We calculated the Debye temperature, elastic constant C11 and density of 15 crystals that contain yttrium with SevenNet-l3i5+D3(BJ). The calculations used SevenNet 0.13.0. The table gives the results.

| crystal | elastic Debye temperature (K) | C11 (GPa) | density (g/cm³) |
|---|---|---|---|
| YSc2AlO6 (P-6m2) | 522.64 | 249.53 | 4.05 |
| YScAl2O6 (P-3m1) | 672.03 | 268.05 | 4.24 |
| YSc4N5 (R-3m) | 776.36 | 367.52 | 4.76 |
| Y2ScInO6 (R3) | 472.84 | 267.61 | 5.38 |
| Y3SbO6 (R3) | 369.39 | 186.53 | 5.43 |
| Y2Al3GaIn2O12 (R3) | 545.89 | 312.56 | 5.56 |
| NaYSn2O6 (P4/mmm) | 522.50 | 302.37 | 5.69 |
| LaY2AlO6 (R3) | 476.75 | 281.77 | 5.69 |
| La2YScO6 (R3) | 429.11 | 252.80 | 5.78 |
| Y2AlGa3In2O12 (R3) | 497.88 | 296.72 | 5.98 |
| YGa2InO6 (P-3m1) | 492.04 | 239.65 | 5.99 |
| YInO3 (R32) | 422.56 | 247.95 | 6.02 |
| YNiSb (half-Heusler) | 279.44 | 184.08 | 7.19 |
| LuYO3 (P3m1) | 331.52 | 258.86 | 7.94 |
| YPtSb (half-Heusler) | 239.63 | 158.84 | 9.61 |

The highest density in the table belongs to YPtSb (9.61 g/cm³). The lowest density belongs to YSc2AlO6 (4.05 g/cm³). A trend links the two properties. When the density is higher, the Debye temperature is usually lower. Y2AlGa3In2O12 and Y3SbO6 go against this trend. The density of Y2AlGa3In2O12 is higher (5.98 g/cm³ against 5.43 g/cm³). Yet its Debye temperature is higher: 497.88 K against 369.39 K. The 3 crystals that contain antimony have a mean density of 7.41 g/cm³. The others have a mean of 5.59 g/cm³.